Table of net spin moment per atom, density of states near the Fermi level and mean nearest-neighbour distance for films with (110) faces

The following table collects the calculated net spin moment per atom, density of states near the Fermi level and mean nearest-neighbour distance of 14 films with (110) faces. The calculations were carried out in GPAW 26.7.0 at the PBEsol level.

```
crystal        crystal structure    film  net moment per atom (μB)  DOS within 0.2 eV of the Fermi level (states/eV per atom)  mean nearest-neighbour distance (Å)
MnAu2(110)                I4/mmm   4.7 Å                      1.46                                                        0.6                                2.735
FeRu2Sn(110)             Heusler   4.3 Å                      0.68                                                        1.4                                2.514
MnNi2Sn(110)             Heusler   8.4 Å                      1.06                                                        0.6                                2.506
FeCo2Ge(110)             Heusler   8.0 Å                      1.29                                                        0.6                                2.400
AlCo2Cu2(110)               Imm2   6.2 Å                      0.57                                                        0.8                                2.426
FeCoPd(110)                 I4mm   9.7 Å                      1.63                                                        1.1                                2.410
Fe(110)                      bcc  11.9 Å                      2.26                                                        1.1                                2.416
TiCo2Sn(110)             Heusler   6.4 Å                      0.03                                                        0.7                                2.491
Fe3Si(110)                 Fm-3m   7.8 Å                      1.44                                                        0.9                                2.394
MnRh(110)              CsCl type   8.5 Å                      1.98                                                        1.0                                2.535
MnAl(110)                 P4/mmm   7.7 Å                      1.20                                                        0.7                                2.555
Ni(110)                      fcc  11.0 Å                      0.65                                                        1.8                                2.397
CoCu3(110)                P4/mmm   7.0 Å                      0.43                                                        0.7                                2.422
Mn2AuIr(110)              P4/mmm   4.0 Å                      2.12                                                        0.9                                2.645
```

Of all crystals listed, Fe(110) has the largest net spin moment per atom (2.26 μB) and TiCo2Sn(110) the smallest (0.03 μB). For the crystals in the table, the net spin moment per atom does not follow the density of states near the Fermi level in any evident way. A mean net spin moment per atom of 0.59 μB is found for the 3 crystals that contain tin, and one of 1.37 μB for the rest.